For 6 point defects in crystals that contain germanium, the table shows the gap between filled and empty levels and defect formation energy. These were obtained from PBEsol calculations in Quantum ESPRESSO 7.5.

| crystal | crystal structure | defect | gap between filled and empty levels (eV) | defect formation energy (eV) |
|---|---|---|---|---|
| SiGeO4 | Pc | H interstitial, cell of 25 atoms | 0.497 | 1.609 |
| SiGe7 | P3m1 | Si vacancy, cell of 31 atoms | 0.000 | 2.285 |
| Si5Ge3 | Pmm2 | Si-on-Ge antisite (site 2 of 3), cell of 32 atoms | 0.339 | −0.026 |
| GeBiSbTe4 | – | Ge-on-Te antisite (next to 3 Bi and 3 Sb), sheet, cell of 28 atoms | 0.000 | 1.528 |
| Si13Ge3 | Cm | Si vacancy (site 12 of 13), cell of 31 atoms | 0.000 | 3.010 |
| Si3Ge3N8 | R-3m | Ge-on-Si antisite (6-fold site), cell of 28 atoms | 1.692 | 2.546 |

For these crystals, the defect formation energy and the gap between filled and empty levels appear unrelated. The pure elements serve as the source and sink of atoms. The defects themselves are neutral.